### Bismuth-doped crystals: distance to the site's neighbours and substitution energy

The table holds calculated distance to the site's neighbours and substitution energy of 8 bismuth-doped crystals. Method: PET-OMat-S. Program: UPET 0.3.1.

```
crystal    crystal structure                                                               defect  mean distance to neighbours (Å)  substitution energy (eV)
TiVTe4                     –                                    Bi-doped, sheet, cell of 36 atoms                            2.946                     1.193
Al2Ga3As5                R3m                                           Bi-doped, cell of 30 atoms                            2.694                     1.232
Si4Ge                   R-3m                                           Bi-doped, cell of 30 atoms                            2.665                     1.666
Mg2Pd3Si                R-3m                                           Bi-doped, cell of 24 atoms                            2.704                     1.812
TiSnPb2O6               P4mm                                           Bi-doped, cell of 40 atoms                            2.259                     1.991
CsCaCl3                 Cmmm  Bi-doped, −1.5% biaxial strain in the (110) plane, cell of 30 atoms                            2.838                     5.931
TaNO                    C2/m                                           Bi-doped, cell of 48 atoms                            2.236                     7.255
ZrHfO4                  Cmmm                                           Bi-doped, cell of 24 atoms                            2.247                     7.819
```

Where the substitution energy is higher, the distance to the site's neighbours is mostly smaller. Compare Bi-doped CsCaCl3 and Bi-doped Si4Ge. For Bi-doped CsCaCl3, the substitution energy is 5.931 eV, for Bi-doped Si4Ge it is 1.666 eV. So the substitution energy of Bi-doped CsCaCl3 is higher. But the distance to the site's neighbours of Bi-doped CsCaCl3, 2.838 Å, is larger than that of Bi-doped Si4Ge, 2.665 Å. The distance to the site's neighbours is largest for Bi-doped TiVTe4 (2.946 Å) and smallest for Bi-doped TaNO (2.236 Å). The defects carry no charge. Their energies assume atoms are exchanged with the pure elements.